Calculated formation energy and volume per atom for crystals that contain barium

Here are 11 crystals that contain barium. For each I give the formation energy and volume per atom as I calculated them at the r2SCAN level with the unnamed code.

| crystal | formation energy (eV/atom) | volume per atom (Å³) |
|---|---|---|
| Ba4ZnCdSn2 (R-3m) | −0.575 | 37.4 |
| Ba3Sr3GaBiO2 (P-4m2) | −1.542 | 29.6 |
| BaTiAg2S4 (I222) | −1.286 | 24.2 |
| BaMgGa3 (I-4m2) | −0.454 | 23.7 |
| BaZn2P2 (I4/mmm) | −0.817 | 21.3 |
| BaPt4O8 (R-3m) | −0.833 | 16.2 |
| Ba2LaSbO6 (C2/m) | −2.864 | 16.2 |
| BaPbO3 (Imma) | −1.918 | 15.8 |
| BaSrO4 (P4/mmm) | −2.055 | 15.4 |
| BaSrZrSnO6 (Pmmm) | −3.030 | 14.1 |
| BaNaSnBiO6 (F-43m) | −1.785 | 14.1 |

There is a loose tendency for crystals with a higher formation energy to have a larger volume per atom too. BaZn2P2 and Ba3Sr3GaBiO2 don't fit the trend. Although BaZn2P2 has the higher formation energy (−0.817 eV/atom versus −1.542 eV/atom), its volume per atom is smaller: 21.3 Å³ against 29.6 Å³.

BaMgGa3 comes out on top in formation energy at −0.454 eV/atom, while BaSrZrSnO6 sits at the bottom with −3.030 eV/atom. If I take only the 7 crystals that contain oxygen, the formation energy averages −2.004 eV/atom. The others average −0.783 eV/atom.